### Results for crystals that contain oxygen: band gap and mean nearest-neighbour distance

For 16 crystals that contain oxygen, the band gap and mean nearest-neighbour distance were calculated with r2SCAN using the unnamed code, and the results are collected in the table below. The calculations do not produce the mean atomic mass, which is determined by the formula of each crystal.

| crystal | structure | band gap (eV) | mean atomic mass (u) | mean nearest-neighbour distance (Å) |
|---|---|---|---|---|
| ZrNbO4 | C2/m | 0.00 | 41 | 2.014 |
| Li4VCO6 | C2 | 1.09 | 16 | 1.660 |
| MoGeO2 | R-3m | 0.00 | 50 | 2.107 |
| Zr2SiGeO8 | Cmm2 | 3.16 | 34 | 1.872 |
| SrCaHf2O6 | Fm-3m | 4.33 | 58 | 2.220 |
| AlInO3 | R32 | 3.25 | 38 | 1.970 |
| Sc3AlO | Pm-3m | 0.00 | 36 | 2.367 |
| BaSrHfTiO6 | Pmmm | 2.81 | 55 | 2.163 |
| MgSc2HfO6 | R3 | 5.13 | 39 | 2.048 |
| Hf2N2O | I4/mmm | 2.34 | 80 | 2.021 |
| SiO2 | P4_32_12 | 6.34 | 20 | 1.612 |
| Y2Bi3SbBr2O8 | I4mm | 1.52 | 76 | 2.361 |
| SiGe2SnO8 | Pmmm | 2.47 | 35 | 1.863 |
| Ti3GeO8 | Pmmm | 1.88 | 29 | 1.927 |
| ZrGeO3 | cubic perovskite | 1.68 | 42 | 2.224 |
| NaWO3 | cubic perovskite | 0.00 | 51 | 2.099 |

At 2.367 Å, the mean nearest-neighbour distance of Sc3AlO is the largest in the set. At the other end, SiO2 has a mean nearest-neighbour distance of 1.612 Å. Crystals with a larger mean nearest-neighbour distance generally have a higher mean atomic mass as well, although the trend is not without exceptions. Sc3AlO and Hf2N2O go against this tendency. Sc3AlO has the larger mean nearest-neighbour distance (2.367 Å against 2.021 Å), yet its mean atomic mass is lower (36 u against 80 u). Although the mean nearest-neighbour distance of MgSc2HfO6 (2.048 Å) is close to that of Hf2N2O (2.021 Å), their mean atomic mass differs markedly: 39 u against 80 u.